This table shows the density, elastic constant C12 and elastic constant C33 of 7 crystals of four elements. None of the values is measured: all were calculated in UPET with PET-OMat-S.

<table>
<tr><th>crystal</th><th>structure</th><th>density (g/cm³)</th><th>C12 (GPa)</th><th>C33 (GPa)</th></tr>
<tr><td>ZnAg2GeTe4</td><td>I-4</td><td>5.69</td><td>34.8</td><td>49.2</td></tr>
<tr><td>MgZnPbSe3</td><td>P3m1</td><td>4.99</td><td>36.4</td><td>66.3</td></tr>
<tr><td>Pt2Re2SnSb</td><td>R3m</td><td>13.82</td><td>173.7</td><td>132.1</td></tr>
<tr><td>Ba2TiSnO6</td><td>P4mm</td><td>6.32</td><td>71.0</td><td>165.7</td></tr>
<tr><td>Zn2Ni2SbAs</td><td>P4mm</td><td>8.07</td><td>123.0</td><td>167.9</td></tr>
<tr><td>TiCuIrW</td><td>P4mm</td><td>13.85</td><td>248.5</td><td>264.6</td></tr>
<tr><td>Sr2HfMnO6</td><td>P4/mmm</td><td>6.42</td><td>71.8</td><td>308.6</td></tr>
</table>

The elastic constant C12 ranges from 34.8 GPa for ZnAg2GeTe4 to 248.5 GPa for TiCuIrW. Crystals with a higher density tend to have a higher elastic constant C12 as well. We should not read too much into this tendency. For ZnAg2GeTe4 the density is 5.69 g/cm³ and for MgZnPbSe3 it is 4.99 g/cm³, so ZnAg2GeTe4 has the higher density. Its elastic constant C12, however, is lower, at 34.8 GPa against 36.4 GPa.